**Calculated values of density and mean nearest-neighbour distance across crystals of space group R-3c that contain oxygen**

The table below lists the density and mean nearest-neighbour distance of 10 crystals of space group R-3c that contain oxygen, calculated with CHGNet 0.3.0 in the chgnet package. Unlike the other columns, the mean atomic mass requires no calculation, as it is fixed by the formula.

```
crystal,density (g/cm³),mean nearest-neighbour distance (Å),mean atomic mass (u)
NiCO3,4.2,1.46,23.7
LiNO3,2.2,1.45,13.8
In2O3,7.0,2.15,55.5
CoCO3,4.1,1.47,23.8
Ga2O3,6.2,1.95,37.5
Al2O3,3.9,1.88,20.4
GaBO3,4.8,1.51,25.7
Sr3ZnIrO6,6.6,2.19,56.0
ZnCO3,4.2,1.47,25.1
Ti2O3,4.5,2.01,28.7
```

There is a broad tendency for a higher density to go with a higher mean atomic mass. The tendency does not hold for NiCO3 and CoCO3. The density is 4.2 g/cm³ for NiCO3 and 4.1 g/cm³ for CoCO3, while the mean atomic mass is 23.7 u and 23.8 u respectively, so the mean atomic mass of NiCO3 is lower. The density increases at each step along Al2O3 3.9 g/cm³, Ga2O3 6.2 g/cm³, In2O3 7.0 g/cm³, in which a single element is replaced by the next one down its group. In2O3 tops the table for density with 7.0 g/cm³, while LiNO3 comes last with 2.2 g/cm³.